# Films that contain oxygen compared by band gap, ionisation energy and mean nearest-neighbour distance

Here we collect calculated band gap, ionisation energy and mean nearest-neighbour distance for 6 films that contain oxygen. The calculations used PBEsol and were run in the unnamed code.

```
crystal         crystal structure    film  band gap (eV)  ionisation energy (eV)  mean nearest-neighbour distance (Å)
Li2ScInO4(100)              I-4m2   4.2 Å          2.482                    5.38                                2.091
ZrO2(110)                  P2_1/c  10.9 Å          3.722                    5.91                                2.038
TaGaO4(110)              I4_1/amd   4.5 Å          2.538                    8.01                                1.920
GaBiO3(001)                  Pcca   9.9 Å          1.819                    4.56                                1.896
MgVO3(010)                   Cmcm  20.3 Å          0.636                    4.45                                1.818
SiGeO4(100)                  P2_1   4.3 Å          4.283                    8.30                                1.650
```

Of all the crystals listed, SiGeO4(100) has the highest ionisation energy, at 8.30 eV. The lowest value belongs to MgVO3(010), at 4.45 eV. The ionisation energy and the band gap tend to go together in this table: a higher ionisation energy usually comes with a larger band gap. TaGaO4(110) and ZrO2(110) go against this trend. TaGaO4(110) has the higher ionisation energy of the two (8.01 eV against 5.91 eV), yet its band gap (2.538 eV) is smaller than that of ZrO2(110) (3.722 eV).